## Calculated densities of states near the Fermi level for crystals of three elements

Calculations with LDA in FLEUR MaX-R8.1 give the densities of states near the Fermi level of the 8 crystals of three elements shown in the table. All structures had been relaxed with PBE before these calculations were made. Note on the columns: the mean atomic mass is obtained from the formula, not from the calculations.

```
crystal,structure,mean atomic mass (u),DOS within 0.2 eV of the Fermi level (states/eV per atom)
CaZn2Sb2,P-3m1,82.9,0.1
Cd2TeO,P3m1,92.1,0.3
NiPt3Si4,Pm,94.5,0.3
AgAuPb4,I422,188.9,0.4
In4Ni3Pt,R3,103.8,0.4
Cd2PbP2,P-4m2,98.8,0.5
LiBiSe3,R-3c,90.6,0.6
HfWO4,P4/mmm,71.1,0.8
```

Plotting the mean atomic mass against the density of states near the Fermi level for these entries gives no recognizable trend. At one end of the density of states near the Fermi level range stands HfWO4 with 0.8 states/eV per atom. At the other end stands CaZn2Sb2 with 0.1 states/eV per atom.